For 7 crystals that contain scandium, the effective electron mass, formation energy and band gap were calculated with PBEsol using SIESTA 5.4.2. The results are collected in the following table.

| crystal | structure | electron mass (mₑ) | formation energy (eV/atom) | band gap (eV) |
|---|---|---|---|---|
| YScIn2O6 | P-3m1 | 0.3 | -2.60 | 1.96 |
| ScGaCu2O4 | P-3m1 | 0.5 | -1.90 | 1.02 |
| Sc6AlInN8 | Pmm2 | 0.2 | -1.90 | 0.30 |
| ScAl2B3N6 | P31m | 0.8 | -1.18 | 3.46 |
| ScAlBi2O6 | P4/mmm | 0.2 | -2.20 | 0.83 |
| ScAlO3 | C2/c | 2.1 | -3.46 | 3.96 |
| Y4Sc2GaInN8 | Cm | 0.3 | -1.60 | 0.69 |

ScAlO3 shows the largest band gap, 3.96 eV, whereas Sc6AlInN8 shows the smallest, 0.30 eV. In most cases, a crystal with a larger effective electron mass also has a larger band gap. Comparing ScGaCu2O4 with YScIn2O6 gives a counterexample. The effective electron mass is larger for ScGaCu2O4 (0.5 mₑ against 0.3 mₑ), while the band gap is smaller (1.02 eV against 1.96 eV). The mean band gap is 0.98 eV among the 3 crystals that contain indium and 2.32 eV among those that do not.